### Maximum gap near the Fermi level and maximum atomic spin moment for a set of point defects in crystals that contain selenium

I calculated maximum gap near the Fermi level and maximum atomic spin moment for 13 point defects in crystals that contain selenium with HSE06, using VASP 6.6.1. The results are collected in the table below. For the structures, I used those obtained earlier by relaxation with PBE+D3(BJ).

```
crystal    crystal structure                                                             defect  max. gap near the Fermi level (eV)  max. spin moment of an atom (μB)
Mo2Se3S                 P3m1          S-on-Mo antisite (next to 3 S and 3 Se), cell of 24 atoms                                 0.4                             0.258
W3MoSe8                 Pmm2                                                           6.25% Br                                 0.5                             0.676
Mo2TeSe2S               P3m1                                         Br-doped, cell of 24 atoms                                 0.5                             0.325
BiSbTe2Se                R3m               Sb vacancy (next to 3 Se and 3 Te), cell of 29 atoms                                 0.5                             0.082
Mo2SeS3                 Pmm2                                         Cl-doped, cell of 24 atoms                                 0.5                             0.312
GaInTeSe                 R3m  N-doped, +1% biaxial strain in the (0001) plane, cell of 28 atoms                                 0.6                             0.121
Se                    P3_121                                       Se vacancy, cell of 26 atoms                                 0.6                             0.000
SnSeS                   P3m1                                          P-doped, cell of 36 atoms                                 0.6                             0.210
MoSeS                  P-6m2                                         Cl-doped, cell of 24 atoms                                 0.7                             0.214
TiSnSeS3                P3m1                          S vacancy (site 2 of 3), cell of 23 atoms                                 0.8                             0.637
GaInSe2                  R3m                                         Co-doped, cell of 28 atoms                                 0.9                             2.315
Al4Se3S                 P3m1                                                             25% As                                 0.9                             0.230
Bi2SeO5                 Aem2                                         Zn-doped, cell of 32 atoms                                 3.1                             0.156
```

I find the largest maximum atomic spin moment for Co-doped GaInSe2 (2.315 μB) and the smallest for the Se vacancy in Se (0.000 μB). I see no clear relation between the maximum gap near the Fermi level and the maximum atomic spin moment in this table.